Calculated distance to the site's neighbours and density of states near the Fermi level of point defects in crystals that contain nitrogen

The table that follows reports the distance to the site's neighbours and density of states near the Fermi level of 8 point defects in crystals that contain nitrogen, each calculated with HSE06 in the unnamed plane-wave code.

| crystal | crystal structure | defect | mean distance to neighbours (Å) | DOS within 0.4 eV of the Fermi level (states/eV per atom) |
|---|---|---|---|---|
| Y8C3N | R-3m | 12.5% Hf | 2.209 | 0.52 |
| WN | WC type | Ti-doped, cell of 36 atoms | 2.154 | 0.41 |
| NbN | WC type | 25% Zn | 2.246 | 0.32 |
| HfN | rock salt | Re-doped, cell of 32 atoms | 2.275 | 0.26 |
| MoN | P6_3mc | 4.17% Ir | 2.163 | 0.26 |
| Y4TaN5 | I4 | As-doped, cell of 40 atoms | 2.604 | 0.18 |
| Y4HfN5 | I4/m | P-doped, cell of 30 atoms | 2.565 | 0.12 |
| B7P2N5 | R3m | 25% Te | 2.628 | 0.05 |

Of all the entries, B7P2N5 with 25% Te reaches the largest distance to the site's neighbours, 2.628 Å, whereas Ti-doped WN shows the smallest, 2.154 Å. As a rule, though not without exceptions, a larger distance to the site's neighbours goes along with a lower density of states near the Fermi level in this set. The trend does not hold for NbN with 25% Zn and MoN with 4.17% Ir. Although the distance to the site's neighbours of NbN with 25% Zn, 2.246 Å, is larger than that of MoN with 4.17% Ir, 2.163 Å, its density of states near the Fermi level is higher, at 0.32 states/eV per atom against 0.26 states/eV per atom.